### Computed density of states near the Fermi level, Young's modulus and density for crystals that contain thorium

Below are 10 crystals that contain thorium with their density of states near the Fermi level, Young's modulus and density. We computed them with PBEsol, using the unnamed plane-wave code.

| crystal | structure | DOS within 0.2 eV of the Fermi level (states/eV per atom) | Young's modulus (GPa) | density (g/cm³) |
|---|---|---|---|---|
| ThNi2Si2 | I4/mmm | 0.6 | 207 | 8.702 |
| Th2Pd | I4/mcm | 1.1 | 66 | 12.393 |
| ThOs2 | cubic Laves | 0.8 | 94 | 18.264 |
| Th3Pb2 | P4/mbm | 1.0 | 100 | 12.100 |
| ThSn3 | Cu3Au type | 0.8 | 96 | 9.484 |
| ThSi | Pnma | 0.7 | 111 | 9.180 |
| ThMn2Ge2 | I4/mmm | 0.5 | 175 | 9.549 |
| Th3Al2 | P4/mbm | 1.1 | 95 | 9.445 |
| ThSi2 | I4_1/amd | 0.7 | 139 | 7.984 |
| ThRh2 | cubic Laves | 0.9 | 155 | 13.507 |

- Of all crystals here, ThNi2Si2 has the highest Young's modulus (207 GPa) and Th2Pd the lowest Young's modulus (66 GPa).
- A higher Young's modulus tends to go with a lower density of states near the Fermi level.
- Th3Pb2 and ThOs2 break the trend. With 100 GPa, the Young's modulus of Th3Pb2 is higher than the 94 GPa of ThOs2. The density of states near the Fermi level of Th3Pb2 is higher, though: 1.0 states/eV per atom against 0.8 states/eV per atom.
- With 94 GPa and 95 GPa, ThOs2 and Th3Al2 are nearly equal in Young's modulus. Their density of states near the Fermi level is not: 0.8 states/eV per atom versus 1.1 states/eV per atom.
- The mean Young's modulus is 152 GPa for the 3 crystals that contain silicon and 112 GPa for the rest.